I ran LDA calculations in Quantum ESPRESSO for 8 crystals that contain chlorine. The table gives their degree of spin polarisation near the Fermi level, maximum atomic spin moment and density of states near the Fermi level. The crystal structures had been relaxed beforehand with rev-vdW-DF2, a different method from the one used here. Mean atomic mass needs no calculation here. The formula alone gives it.

```
crystal     structure  degree of spin polarisation (%)  max. spin moment of an atom (μB)  mean atomic mass (u)  DOS within 0.2 eV of the Fermi level (states/eV per atom)
FeClO            Pmmn                               47                               3.0                 35.76                                                      1.085
FeCl2            R-3m                              100                               3.4                 42.25                                                      0.823
FeCl2           P-3m1                              100                               3.4                 42.25                                                      0.820
CrRuCl6            R3                               92                               2.6                 45.72                                                      0.808
CrNiBr3Cl3         R3                               59                               2.5                 57.09                                                      0.793
FeCl3        P6_3/mcm                               99                               0.9                 40.55                                                      0.720
ZrTiCl6         P-31m                               78                               0.4                 43.97                                                      0.556
Fe2AsCl          P4mm                               29                               2.3                 55.52                                                      0.487
```

Crystals with a larger maximum atomic spin moment mostly have a higher density of states near the Fermi level as well. It is a tendency, not a strict rule. FeCl2 (P-3m1) is one case that doesn't fit. Its maximum atomic spin moment of 3.4 μB is larger than the 3.0 μB of FeClO. Its density of states near the Fermi level of 0.820 states/eV per atom is lower than the 1.085 states/eV per atom of FeClO.